### Crystals of three elements, product of resistivity and mean free path and Young's modulus

This entry lists 8 crystals of three elements together with their product of resistivity and mean free path and Young's modulus, which I obtained from r2SCAN calculations in the unnamed code.

| crystal | resistivity × mean free path (×10⁻¹⁶ Ω m²) | Young's modulus (GPa) |
|---|---|---|
| TaNbW2 (Cmm2) | 7.30 | 235.02 |
| TiAl2Ag (I-4m2) | 9.59 | 141.86 |
| Ti2CuRu (P4/mmm) | 9.24 | 187.83 |
| TaSiC2 (R3m) | 15.78 | 270.70 |
| Ta2PtW (P4/mmm) | 9.86 | 236.73 |
| ZrCo2Si2 (I4/mmm) | 12.82 | 312.06 |
| AlRu2Mo (Heusler) | 10.69 | 260.93 |
| WMoC (I4_1md) | 11.93 | 469.66 |

Of all entries, TaSiC2 comes out with the largest product of resistivity and mean free path (15.78 ×10⁻¹⁶ Ω m²), while TaNbW2 has the smallest (7.30 ×10⁻¹⁶ Ω m²). As a rule, a higher Young's modulus goes with a larger product of resistivity and mean free path in this table. TaNbW2 does not fit this: its Young's modulus is higher than that of TiAl2Ag (235.02 GPa against 141.86 GPa), yet its product of resistivity and mean free path is smaller (7.30 ×10⁻¹⁶ Ω m² against 9.59 ×10⁻¹⁶ Ω m²). I see the same kind of exception for WMoC and TaSiC2. With 469.66 GPa, WMoC has a higher Young's modulus than TaSiC2 with 270.70 GPa, but its product of resistivity and mean free path of 11.93 ×10⁻¹⁶ Ω m² is smaller than the 15.78 ×10⁻¹⁶ Ω m² of TaSiC2.